This table reports calculated change in volume per atom and density of states near the Fermi level for 9 titanium-doped crystals. The calculations used PBEsol in the unnamed code.

| crystal | crystal structure | defect | change in volume (%) | DOS within 0.4 eV of the Fermi level (states/eV per atom) |
|---|---|---|---|---|
| VIr3 | Cu3Au type | Ti-doped, cell of 32 atoms | 0.4 | 0.61 |
| W2MoSi4Ge2 | Fmm2 | Ti-doped, cell of 27 atoms | 0.4 | 0.25 |
| WMo3C4 | Imm2 | Ti-doped, cell of 32 atoms | 0.0 | 0.28 |
| Ta2Si | I4/mcm | Ti-doped, cell of 24 atoms | -0.3 | 0.60 |
| Co3W | P6_3/mmc | Ti-doped, cell of 24 atoms | -0.4 | 0.88 |
| NbSi2 | P6_422 | Ti-doped, cell of 27 atoms | -0.4 | 0.32 |
| ZrTa4C5 | C2/m | Ti-doped, cell of 30 atoms | -0.5 | 0.29 |
| YAlRu3Si | P-6m2 | Ti-doped, cell of 36 atoms | -1.0 | 0.91 |
| InAgS2 | P3m1 | Ti-doped, cell of 36 atoms | -1.2 | 0.25 |

The 3 crystals that contain tungsten have a mean change in volume per atom of 0.0 %, the others one of -0.5 %. The density of states near the Fermi level shows no systematic dependence on the change in volume per atom among these crystals.